### Mean nearest-neighbour distance and maximum zone-centre phonon frequency without LO shift of crystals of space group P-4m2 from calculation

Listed below are 12 crystals of space group P-4m2, each with its mean nearest-neighbour distance and maximum zone-centre phonon frequency without LO shift as calculated with rev-vdW-DF2 in CP2K 2026.2.

```
crystal      mean nearest-neighbour distance (Å)  max. phonon at Γ, no LO shift (cm⁻¹)
PbC3                                        1.86                                   853
B2AsN                                       1.79                                   836
Al2AsP                                      2.42                                   404
AlInP2                                      2.44                                   402
AlInAs2                                     2.54                                   336
CdZnS2                                      2.42                                   297
In2AsP                                      2.61                                   283
Zn2SeS                                      2.39                                   280
Ga3CuAs2Se2                                 2.46                                   267
Cd2SeS                                      2.60                                   241
Hg2SeS                                      2.63                                   217
Hg2TeSe                                     2.77                                   142
```

Between Hg2TeSe and PbC3 lies the full spread in maximum zone-centre phonon frequency without LO shift, from 142 cm⁻¹ to 853 cm⁻¹. As a rule, the mean nearest-neighbour distance tends to be smaller where the maximum zone-centre phonon frequency without LO shift is higher.

Against this tendency, AlInP2 has a higher maximum zone-centre phonon frequency without LO shift than Zn2SeS (402 cm⁻¹ against 280 cm⁻¹) but a larger mean nearest-neighbour distance (2.44 Å against 2.39 Å). In the series Zn2SeS 280 cm⁻¹, Cd2SeS 241 cm⁻¹, Hg2SeS 217 cm⁻¹, the maximum zone-centre phonon frequency without LO shift decreases steadily from one member to the next. Splitting the table, the 5 crystals that contain selenium average 229 cm⁻¹ in maximum zone-centre phonon frequency without LO shift, and the rest 487 cm⁻¹.